### Table of effective hole mass and effective electron mass for crystals of four elements

For 8 crystals of four elements, the table gives the effective hole mass and effective electron mass as calculated with PBE in Quantum ESPRESSO 7.5.

\begin{tabular}{lrrr}
\hline
crystal & structure & hole mass (mₑ) & electron mass (mₑ) \\
\hline
CsLiTa2O6 & R3m & 1.76 & 0.966 \\
Sr2CaZr2O7 & I4mm & 1.41 & 0.545 \\
La3Ti2N3O4 & I-4m2 & 0.61 & 0.471 \\
YAlGa4N6 & P3m1 & 0.61 & 0.190 \\
BiSbTe2S & C2/m & 0.42 & 0.162 \\
YSc6InN8 & C2/m & 0.39 & 0.281 \\
CsPbBrCl2 & P4/mmm & 0.21 & 0.237 \\
AlGa2AsP2 & Imm2 & 0.21 & 0.107 \\
\hline
\end{tabular}

In the table, CsLiTa2O6 has the largest effective electron mass, at 0.966 mₑ, and AlGa2AsP2 has the smallest effective electron mass, at 0.107 mₑ. A larger effective hole mass generally goes with a larger effective electron mass. An exception: YAlGa4N6, with a larger effective hole mass than YSc6InN8 (0.61 mₑ against 0.39 mₑ), has an effective electron mass of 0.190 mₑ, which is smaller than the 0.281 mₑ of YSc6InN8. Likewise, BiSbTe2S has a larger effective hole mass than CsPbBrCl2 (0.42 mₑ vs. 0.21 mₑ) and nevertheless a smaller effective electron mass (0.162 mₑ vs. 0.237 mₑ). Mean effective electron mass: 0.661 mₑ for the 3 crystals that contain oxygen, 0.195 mₑ for the rest.